# Calculated longitudinal speed of sound, Poisson's ratio and formation energy for crystals of four elements

Calculations with r2SCAN in the unnamed plane-wave code supplied the longitudinal speed of sound, Poisson's ratio and formation energy for the 7 crystals of four elements listed here. The mean atomic mass in the table is not a result of the calculations. It follows directly from the chemical formula.

```
crystal     structure  longitudinal speed of sound (km/s)  Poisson's ratio  mean atomic mass (u)  formation energy (eV/atom)
Cd2SiGeAs4        I-4                                 4.5            0.283                    78                       −0.18
ZnSnAsP            Cc                                 4.9            0.256                    72                       −0.27
Ga4SbAs2P       P-42m                                 5.0            0.232                    73                       −0.38
Sn4TeSeS6         R3m                                 4.0            0.243                    73                       −0.44
CaCdGeP2       P6_3mc                                 4.8            0.275                    57                       −0.52
TiMnRhGe        F-43m                                 6.6            0.277                    70                       −0.54
SiGeSn2O8        P2/m                                 8.1            0.277                    39                       −2.01
```

Of all the entries, Cd2SiGeAs4 shows the highest Poisson's ratio and Ga4SbAs2P the lowest: 0.283 against 0.232. The Poisson's ratio does not appear to follow the mean atomic mass in any recognisable way here.